The table below lists the mean nearest-neighbour distance and surface energy of 11 films that contain platinum, calculated with PET-OMat-S in UPET 0.3.1.

| crystal | crystal structure | film | mean nearest-neighbour distance (Å) | surface energy (J/m²) |
|---|---|---|---|---|
| V8Pt(101) | I4/mmm | 8.6 Å | 2.48 | 2.6 |
| FePt(11-20) | R-3m | 6.7 Å | 2.64 | 2.1 |
| NiPt(10-10) | R-3m | 3.8 Å | 2.49 | 1.9 |
| Al2NiPt(100) | Pmn2_1 | 6.2 Å | 2.48 | 1.6 |
| CoPtO2(11-20) | R-3m | 8.4 Å | 1.93 | 1.4 |
| Mg2PtSi(10-10) | P6_3/mmc | 11.0 Å | 2.58 | 1.3 |
| NiPtSiGe(100) | Pmn2_1 | 8.7 Å | 2.36 | 1.3 |
| ZnCdPt2(110) | P4/mmm | 8.2 Å | 2.67 | 1.2 |
| LaPtGe(110) | I4_1md | 6.1 Å | 2.64 | 0.9 |
| AlIn3Pt2(010) | Cmmm | 6.3 Å | 2.64 | 0.9 |
| NiPtGe2(010) | P2_1/c | 5.9 Å | 2.41 | 0.8 |

In this table there is no clear relation between the surface energy and the mean nearest-neighbour distance. The highest surface energy here is that of V8Pt(101), 2.6 J/m², and the lowest is found for NiPtGe2(010), 0.8 J/m². The 3 crystals that contain germanium have a mean surface energy of 1.0 J/m², compared with 1.6 J/m² for the others.